# Calculated density of states near the Fermi level and maximum zone-centre phonon frequency without LO shift of crystals of two elements

Listed here are the density of states near the Fermi level and maximum zone-centre phonon frequency without LO shift of 8 crystals of two elements, as obtained from PBEsol calculations run in VASP 6.6.1.

```
crystal,structure,DOS within 0.2 eV of the Fermi level (states/eV per atom),"max. phonon at Γ, no LO shift (cm⁻¹)"
AlPt2,I4/mmm,0.373,352.6
GePb,zinc blende,0.170,179.9
ZrIr2,cubic Laves,0.933,260.9
Sc2C,CdI2 type,0.898,476.2
TcSi,P2_13,0.715,439.3
PdF2,P4_2/mnm,0.766,390.8
Be5Co,F-43m,0.456,994.3
VSi2,P6_222,0.583,426.4
```

For this set of crystals, the density of states near the Fermi level and the maximum zone-centre phonon frequency without LO shift appear to vary independently of each other.